### Effective electron mass, formation energy, effective hole mass and lattice parameter a of crystals of space group P-3m1 that contain nitrogen

This table gathers 6 crystals of space group P-3m1 that contain nitrogen and gives the effective electron mass, formation energy, effective hole mass and lattice parameter a of each, as PBEsol predicts them in the unnamed code.

| crystal | electron mass (mₑ) | formation energy (eV/atom) | hole mass (mₑ) | a (Å) |
|---|---|---|---|---|
| ScAlInN3 | 0.52 | -0.9823 | 0.6 | 3.1124 |
| Sc2InN3 | 0.51 | -1.2918 | 0.4 | 3.2181 |
| Hf2GeN4 | 0.23 | -0.8116 | 0.9 | 3.5138 |
| InAlN2 | 0.18 | -0.4757 | 0.9 | 3.5628 |
| GaInN2 | 0.08 | -0.0221 | 0.6 | 3.5809 |
| CdHgC2N4 | 0.97 | 0.2767 | 1.5 | 3.5813 |

The largest effective hole mass belongs to CdHgC2N4 (1.5 mₑ) and the smallest to Sc2InN3 (0.4 mₑ). Where the formation energy is higher, the effective hole mass tends to be larger too. Compare GaInN2 with Hf2GeN4. The formation energy is higher for GaInN2, -0.0221 eV/atom against -0.8116 eV/atom, and still the effective hole mass of GaInN2 is smaller: 0.6 mₑ against 0.9 mₑ.